Computed density of states near the Fermi level and work function for films with (11-20) faces that contain nitrogen

Here we look at 6 films with (11-20) faces that contain nitrogen. For each one, the density of states near the Fermi level and work function were computed with r2SCAN+SOC, using the unnamed code, and the results are collected in the table. The structures used here were relaxed beforehand with r2SCAN, another method.

| crystal | crystal structure | film | DOS within 0.2 eV of the Fermi level (states/eV per atom) | work function (eV) |
|---|---|---|---|---|
| Zr3NbC2N2(11-20) | R-3m | 8.1 Å | 0.366 | 2.87 |
| NbWCN(11-20) | P3m1 | 4.4 Å | 0.723 | 4.18 |
| NbN(11-20) | WC type | 7.3 Å | 0.523 | 4.11 |
| YZrN2(11-20) | R-3m | 13.2 Å | 0.340 | 2.29 |
| Hf2AlN(11-20) | P6_3/mmc | 7.9 Å | 0.515 | 3.29 |
| Ta2N(11-20) | P-31m | 5.3 Å | 0.847 | 3.93 |

Scanning the density of states near the Fermi level column, you will find the largest value for Ta2N(11-20), at 0.847 states/eV per atom, and the smallest for YZrN2(11-20), at 0.340 states/eV per atom. Sort the rows by work function and the density of states near the Fermi level mostly climbs along with it, so a larger work function usually means a higher density of states near the Fermi level. NbWCN(11-20) and Ta2N(11-20) run against this tendency. NbWCN(11-20) has the larger work function of the two (4.18 eV and 3.93 eV), while its density of states near the Fermi level is lower (0.723 states/eV per atom and 0.847 states/eV per atom).